### Elastic constant C33, lattice parameter a and longitudinal speed of sound in crystals of space group P-4m2 that contain phosphorus, calculated values

LDA calculations in CP2K supply the elastic constant C33, lattice parameter a and longitudinal speed of sound for the 15 crystals of space group P-4m2 that contain phosphorus of this table.

| crystal | C33 (GPa) | a (Å) | longitudinal speed of sound (km/s) |
|---|---|---|---|
| In4Sb3P | 72.46 | 4.46 | 3.838 |
| In2SbP | 81.06 | 4.35 | 4.102 |
| Ga2SbP | 111.42 | 4.05 | 4.928 |
| AlIn3P4 | 105.51 | 4.06 | 5.342 |
| Ga2AsP | 129.50 | 3.90 | 5.539 |
| AlInP2 | 112.47 | 3.98 | 5.931 |
| InBP2 | 199.73 | 3.55 | 6.162 |
| AlGa3P4 | 139.72 | 3.83 | 6.556 |
| Ga2PN | 172.91 | 3.53 | 6.607 |
| Al2AsP | 122.08 | 3.91 | 6.741 |
| GaAlP2 | 137.43 | 3.83 | 6.934 |
| ZrTiCo2P2 | 346.70 | 3.87 | 7.290 |
| GaBP2 | 239.21 | 3.45 | 7.854 |
| Al2PN | 152.92 | 3.50 | 8.747 |
| Al3BP2N2 | 221.48 | 3.29 | 9.772 |

As a rule, the elastic constant C33 is lower where the lattice parameter a is larger, with some exceptions. ZrTiCo2P2 has a larger lattice parameter a than Al2PN (3.87 Å against 3.50 Å). Its elastic constant C33, at 346.70 GPa, is nevertheless higher than the 152.92 GPa of Al2PN. The lattice parameter a hardly separates Al2AsP from ZrTiCo2P2 (3.91 Å against 3.87 Å), while the elastic constant C33 does (122.08 GPa against 346.70 GPa). Crystals that contain antimony, 3 in number, average 88.31 GPa in elastic constant C33. The remaining ones average 173.31 GPa.